Crystals that contain barium, calculated volume per atom and formation energy

We ran PBEsol calculations in Quantum ESPRESSO for 18 crystals that contain barium. The table shows the resulting volume per atom and formation energy.

| crystal | volume per atom (Å³) | formation energy (eV/atom) |
|---|---|---|
| BaMg2 (P6_3/mmc) | 32.41 | -0.10 |
| Ba2Na2CS (P-6m2) | 24.57 | -0.12 |
| BaSrSi4 (C222_1) | 23.72 | -0.42 |
| Ba2Ag2CS (P-6m2) | 23.00 | -0.11 |
| BaBiBrO2 (I4mm) | 22.15 | -1.92 |
| BaSrNF (R3m) | 20.43 | -1.87 |
| Ba4HfO6 (R-3c) | 17.96 | -2.95 |
| BaCo2CN (Fmmm) | 16.49 | -0.17 |
| BaPbO3 (I4/mcm) | 15.65 | -1.79 |
| Ba2Ca2Zn3HgO8 (P4/mmm) | 14.95 | -1.95 |
| Ba2ScBiO6 (P4/mmm) | 14.79 | -2.43 |
| BaSrIrO4 (I4mm) | 14.34 | -2.01 |
| BaSrTiPbO6 (F-43m) | 13.66 | -2.48 |
| Ba2TiSnO6 (P4/mmm) | 13.34 | -2.76 |
| Ba3Ti2SnO9 (Cmmm) | 13.08 | -2.91 |
| BaSrZrVO6 (F-43m) | 12.88 | -3.08 |
| Ba2TiReO6 (Fm-3m) | 12.62 | -2.69 |
| BaSrFeH6 (F-43m) | 12.07 | -0.55 |

On the whole, the formation energy is higher in crystals whose volume per atom is larger. Compare Ba4HfO6 (volume per atom 17.96 Å³, formation energy -2.95 eV/atom) with BaSrFeH6 (volume per atom 12.07 Å³, formation energy -0.55 eV/atom). Here the crystal with the larger volume per atom has the lower formation energy.

Among the entries, 11 contain oxygen. Their formation energy averages -2.45 eV/atom, while the other crystals average -0.48 eV/atom. BaMg2 has the highest formation energy here (-0.10 eV/atom). BaSrZrVO6 has the lowest (-3.08 eV/atom).